The table below lists density and minimum optical phonon frequency for 9 crystals that contain nickel, all calculated at the PBEsol level with CP2K.

| crystal | structure | density (g/cm³) | min. optical phonon at Γ (cm⁻¹) |
|---|---|---|---|
| TiNi3 | Cu3Au type | 8.267 | 205.5 |
| NiPdGe2 | Pmn2_1 | 8.633 | 85.1 |
| NiMo | Pmma | 10.078 | 73.6 |
| LuNiSb | half-Heusler | 9.824 | 158.5 |
| Ni3RuSi3Ge | R3 | 7.497 | 121.0 |
| RbNiCl3 | P6_3/mmc | 3.472 | 42.2 |
| ZrNiSn | half-Heusler | 7.788 | 197.7 |
| ZrNi2 | cubic Laves | 8.521 | 97.9 |
| CoNiSi4 | P4/mmm | 4.996 | 174.3 |

Here, density seems unrelated to minimum optical phonon frequency. For density, the range runs from 3.472 g/cm³ for RbNiCl3 up to 10.078 g/cm³ for NiMo.